### Crystals that contain tantalum and their calculated minimum optical phonon frequency and volume per atom

The table lists the minimum optical phonon frequency and volume per atom of 7 crystals that contain tantalum, as calculated with AM05 in SIESTA.

```
crystal       structure  min. optical phonon at Γ (cm⁻¹)  volume per atom (Å³)
TaNiSi     half-Heusler                           242.48                 14.67
TaNbC2           P4/mmm                           183.17                 10.95
TaV2        cubic Laves                           158.11                 14.68
Ba2TaAlO6         Fm-3m                           138.69                 12.66
Ta2C          CdI2 type                           131.80                 13.53
LiTa2O5            Cmcm                            53.57                 14.22
Ba2ScTaO6        P4/mmm                           -93.09                 13.86
```

No clear relation between the minimum optical phonon frequency and the volume per atom is apparent in this table. The largest volume per atom in the table is found for TaV2 (14.68 Å³), the smallest for TaNbC2 (10.95 Å³).

A negative entry in the phonon table stands for an imaginary frequency. The presence of an imaginary frequency shows that the structure is not stable in this form.